## Ionisation energy, electron affinity and minimum direct gap of films that contain indium

This table holds calculated ionisation energy, electron affinity and minimum direct gap for 10 films that contain indium. The method was HSE06, and the program VASP. Before these calculations, the structures were relaxed with r2SCAN, which is not the method used here.

```
crystal,crystal structure,film,ionisation energy (eV),electron affinity (eV),minimum direct gap (eV)
GaInP2(11-20),P3m1,8.0 Å,5.830,3.425,2.537
Sc3InN4(100),I4/mmm,4.5 Å,4.466,2.192,2.274
In4CdP4Se(11-20),R3m,4.2 Å,5.860,3.353,2.507
InAs(110),zinc blende,10.8 Å,5.237,3.973,1.264
Sc4InN5(010),Immm,6.8 Å,4.331,2.519,1.939
Al2GaInSb4(010),Cm,4.4 Å,5.403,3.569,2.013
Al2InSb3(100),I-4m2,4.4 Å,5.388,3.512,1.876
InBiTe2(11-20),R-3m,4.5 Å,4.680,3.672,1.111
In5Sb3As2(11-20),R3m,4.5 Å,5.302,3.475,2.048
TaInO4(010),P2/c,11.6 Å,8.087,3.330,4.849
```

- The largest electron affinity in the table is that of InAs(110), at 3.973 eV, and the smallest is that of Sc3InN4(100), at 2.192 eV.
- As a tendency, the crystals whose minimum direct gap is larger show a smaller electron affinity.
- GaInP2(11-20) and Sc4InN5(010) do not follow the tendency. The minimum direct gap is 2.537 eV for GaInP2(11-20) and 1.939 eV for Sc4InN5(010), so larger for GaInP2(11-20), while the electron affinity of GaInP2(11-20) (3.425 eV) is larger than that of Sc4InN5(010) (2.519 eV).